## Computed formation energy, volume per atom and maximum atomic spin moment for crystals of space group I4/mmm

The following table contains calculated values of the formation energy, volume per atom and maximum atomic spin moment for 14 crystals of space group I4/mmm. The calculations were performed in VASP with PBE+U. The mean atomic mass listed in the table is obtained from the formula and not from the calculations.

| crystal | formation energy (eV/atom) | volume per atom (Å³) | mean atomic mass (u) | max. spin moment of an atom (μB) |
|---|---|---|---|---|
| Ba5CrNi2O10 | -2.20 | 16.19 | 56.4 | 2.6 |
| Ba3Fe2O6 | -2.48 | 15.99 | 56.3 | 4.1 |
| La4Co2NiO10 | -2.76 | 12.16 | 52.5 | 1.6 |
| Sr5Ni2BiO10 | -2.27 | 14.44 | 51.4 | 1.4 |
| Cs2RbFe2F7 | -2.82 | 18.20 | 49.7 | 3.8 |
| CsRb2Fe2F7 | -2.81 | 17.50 | 45.7 | 3.8 |
| Sr5V2InO10 | -2.80 | 14.53 | 45.3 | 1.5 |
| Y4TiFe2O10 | -2.94 | 12.16 | 39.7 | 4.1 |
| Sr4VMn2O10 | -2.73 | 12.55 | 39.5 | 3.5 |
| SrCo6O8 | -1.37 | 14.12 | 37.9 | 2.6 |
| Sr2Ca2Cr3O10 | -2.68 | 11.93 | 33.6 | 2.0 |
| Na2Y2V3O10 | -2.81 | 11.98 | 31.6 | 1.0 |
| Ca3V2O5F2 | -3.14 | 12.96 | 28.3 | 1.8 |
| Li3Ni2O2F3 | -2.38 | 8.89 | 22.7 | 1.8 |

A tendency is apparent: where the volume per atom is larger, the mean atomic mass is usually higher as well. The tendency is not followed by Sr5V2InO10 and La4Co2NiO10. Here Sr5V2InO10 has the larger volume per atom, 14.53 Å³ compared with 12.16 Å³, while its mean atomic mass of 45.3 u is lower than the value of 52.5 u for La4Co2NiO10.

For the 4 crystals in the table that contain iron, the mean volume per atom amounts to 15.96 Å³. The remaining crystals average 12.97 Å³. La4Co2NiO10 and Na2Y2V3O10 have almost equal volumes per atom, 12.16 Å³ and 11.98 Å³. Their mean atomic masses, however, are clearly different: 52.5 u and 31.6 u. At 18.20 Å³, the volume per atom of Cs2RbFe2F7 is the largest in this set. That of Li3Ni2O2F3, at 8.89 Å³, is the smallest.